**Results for crystals of space group P4/mmm: band gaps**

Using VASP at the B3LYP level, we calculated the band gaps of 11 crystals of space group P4/mmm. The results are tabulated below. Structural relaxation was carried out separately, using PBEsol, before the properties were calculated. The calculations do not produce the mean atomic mass, which is determined by the formula of each crystal.

```
crystal	mean atomic mass (u)	band gap (eV)
Ti2SnPb3O9	65	3.284
Sr2TiSnO6	44	4.737
La2MgGeO6	47	4.991
BaSrZr2O6	50	5.178
TaO2F	58	3.263
BaCaTi2O6	37	3.588
BaSn2PbO6	68	3.206
Y2MgGeO6	37	4.721
K4NiPtH4	41	1.243
Ba2HfTiO6	60	3.613
Y2Sc5GaN8	37	1.620
```

No clear trend links the band gap to the mean atomic mass across this set.

The calculations cannot confirm that all of these crystals can be made. Some have so far been described only on paper.